The minimum direct gap, ionisation energy, mean nearest-neighbour distance and electron affinity reported here for 7 films with (110) faces are calculated values. They were obtained with the unnamed code, using r2SCAN+rVV10.

| crystal | crystal structure | film | minimum direct gap (eV) | ionisation energy (eV) | mean nearest-neighbour distance (Å) | electron affinity (eV) |
|---|---|---|---|---|---|---|
| Cs2SiF6(110) | Fm-3m | 9.4 Å | 7.4 | 8.26 | 2.00 | 0.860 |
| CaF2(110) | fluorite | 15.1 Å | 6.5 | 7.08 | 2.31 | 0.589 |
| YTaO4(110) | C2/c | 9.5 Å | 4.5 | 5.51 | 1.95 | 1.093 |
| HfO2(110) | P4_2/mnm | 10.4 Å | 3.4 | 7.21 | 2.01 | 3.975 |
| Ba2YNbO6(110) | Fm-3m | 12.0 Å | 2.8 | 5.44 | 2.15 | 2.593 |
| ScN(110) | zinc blende | 10.3 Å | 2.1 | 3.78 | 2.06 | 1.956 |
| PbS(110) | rock salt | 14.6 Å | 0.3 | 4.39 | 2.85 | 4.121 |

Of the crystals listed, Cs2SiF6(110) has the largest minimum direct gap (7.4 eV) and PbS(110) the smallest minimum direct gap (0.3 eV). The ionisation energies and minimum direct gaps in the table are broadly correlated: crystals with a higher ionisation energy mostly show a larger minimum direct gap. An exception to this trend is HfO2(110): its ionisation energy is higher than that of CaF2(110) (7.21 eV vs 7.08 eV), yet its minimum direct gap is smaller (3.4 eV vs 6.5 eV). Comparable values of the ionisation energy are obtained for CaF2(110) and HfO2(110) (7.08 eV and 7.21 eV). Their minimum direct gaps, however, are clearly different: 6.5 eV for CaF2(110) and 3.4 eV for HfO2(110).